Table: mean nearest-neighbour distance, formation energy and density for crystals of space group R3m

Each row of the table is one of 14 crystals of space group R3m. The mean nearest-neighbour distance, formation energy and density are given for each. The calculations used PBEsol and were run in the unnamed plane-wave code.

```
crystal      mean nearest-neighbour distance (Å)  formation energy (eV/atom)  density (g/cm³)
Ni3Ag4Ir                                  2.6004                      0.2640           11.844
Au2SbCl                                   2.4674                      0.0627            9.019
InN                                       2.1580                      0.0091            6.905
In2B2SbAsN2                               1.8591                     -0.0002            6.206
InPbAsSe                                  2.7208                     -0.1505            5.974
MgZn4Te5                                  2.6387                     -0.4726            5.303
ZrSnSe3                                   2.6506                     -0.7937            5.064
LaB3C3                                    1.6797                     -0.1072            5.021
Al2GaInSb4                                2.6750                     -0.0947            4.968
Ca4In4SbAs3                               2.8563                     -0.6098            4.841
Zn3Cd2SeS4                                2.3786                     -0.6975            4.750
Cu4GeP10                                  2.2207                     -0.1173            4.232
Al3In5P8                                  2.4452                     -0.3227            3.995
Mg5Zn3S8                                  2.5512                     -1.1358            3.548
```

The density and the formation energy tend to rise together in this table. A crystal with a higher density will most often have a higher formation energy. A few may break the pattern. The trend does not hold for every pair. Compare ZrSnSe3 with Cu4GeP10. The density of ZrSnSe3 is 5.064 g/cm³, that of Cu4GeP10 is 4.232 g/cm³. But the formation energy of ZrSnSe3 is lower, at -0.7937 eV/atom against -0.1173 eV/atom. Look also at InPbAsSe and Al2GaInSb4. Here InPbAsSe has the higher density of the two, with 5.974 g/cm³ against 4.968 g/cm³. Still, its formation energy of -0.1505 eV/atom is lower than the -0.0947 eV/atom found for Al2GaInSb4.